For this report, 10 crystals that contain magnesium were studied. Their volume per atom and Debye temperature, as calculated with PBEsol in the unnamed code, are shown in the table. The mean atomic mass does not come from the calculations, since it is fixed by the chemical formula.

| crystal | structure | mean atomic mass (u) | volume per atom (Å³) | elastic Debye temperature (K) |
|---|---|---|---|---|
| Mg2NbO3 | P-3m1 | 31.6 | 9.6 | 764.94 |
| MgCdO2 | R-3m | 42.2 | 11.1 | 497.73 |
| Mg2SnS3 | P-3m1 | 43.9 | 19.7 | 401.34 |
| Na4Mg4SbP3 | Cm | 33.7 | 26.2 | 301.72 |
| MgCu2SiSe4 | I-42m | 61.9 | 21.6 | 270.60 |
| MgMoO4 | I4_1/a | 30.7 | 10.8 | 266.91 |
| MgCuAgSiSe4 | I-4 | 67.5 | 23.0 | 233.05 |
| Mg2ZnHgTe3S | Cm | 91.2 | 29.3 | 188.28 |
| Mg2BeCd2Te5 | R3m | 92.0 | 31.4 | 179.54 |
| MgCdHgSe3 | P3m1 | 95.7 | 27.7 | 177.66 |

Looking at the Debye temperature, the two ends of the range are Mg2NbO3 with 764.94 K and MgCdHgSe3 with 177.66 K. On the whole, the Debye temperature tends to be lower where the volume per atom is larger. Mg2SnS3 departs from this tendency: its volume per atom is larger than that of MgMoO4 (19.7 Å³ against 10.8 Å³), yet its Debye temperature is higher (401.34 K against 266.91 K). The 3 crystals that contain oxygen have a mean Debye temperature of 509.86 K, while the others have a mean Debye temperature of 250.31 K. These results do not show whether each crystal can be produced in practice, and some of the structures exist only on paper.